### Calculated gap between filled and empty levels, outward shift of the neighbours and defect formation energy of point defects in crystals that contain boron

Listed below are 10 point defects in crystals that contain boron with their gap between filled and empty levels, outward shift of the neighbours and defect formation energy, as obtained from r2SCAN calculations in VASP 6.6.1.

\begin{tabular}{lrrrrr}
\hline
crystal & crystal structure & defect & gap between filled and empty levels (eV) & mean outward shift of neighbours (Å) & defect formation energy (eV) \\
\hline
Ni20Sn3B6 & Fm-3m & Ni vacancy (14-fold site), cell of 28 atoms & 0.00 & 0.0 & 1.0 \\
InBO3 & R-3c & In vacancy, cell of 39 atoms & 0.00 & 0.1 & 10.6 \\
Ga5BP6 & P3m1 & B-on-Ga antisite (site 2 of 5), cell of 36 atoms & 0.82 & -0.3 & 0.9 \\
AlBN2 & R3m & B-on-Al antisite, cell of 28 atoms & 3.88 & -0.2 & 0.3 \\
B3AsP2 & I-4m2 & B vacancy (next to 2 As and 2 P), cell of 29 atoms & 0.00 & 0.0 & 3.5 \\
B2PN & P3m1 & P vacancy, cell of 35 atoms & 1.09 & -0.2 & 2.8 \\
B12BiSb2As3P6 & Pm & B vacancy (site 4 of 9), cell of 23 atoms & 0.00 & 0.0 & 1.4 \\
GaB2As3 & Imm2 & As-on-Ga antisite, cell of 30 atoms & 0.27 & 0.1 & 2.5 \\
B6P & R-3m & P-on-B antisite (next to 5 B and 1 P), cell of 28 atoms & 0.00 & 0.1 & 5.1 \\
B12AsP & R3m & As-on-P antisite, cell of 56 atoms & 2.77 & 0.1 & 0.8 \\
\hline
\end{tabular}

- Among the listed crystals, the defect formation energy of the In vacancy in InBO3 is highest and that of the B-on-Al antisite in AlBN2 is lowest, with 10.6 eV and 0.3 eV respectively.
- For most crystals in the table, a higher defect formation energy is accompanied by a smaller gap between filled and empty levels.
- One deviation is found for the P vacancy in B2PN and the Ni vacancy in Ni20Sn3B6. The defect formation energy is 2.8 eV for the P vacancy in B2PN and 1.0 eV for the Ni vacancy in Ni20Sn3B6, while the gap between filled and empty levels is 1.09 eV and 0.00 eV, so the gap between filled and empty levels of the P vacancy in B2PN is larger despite its higher defect formation energy.

The defect energies are calculated for neutral defects, with atoms exchanged with the pure elements.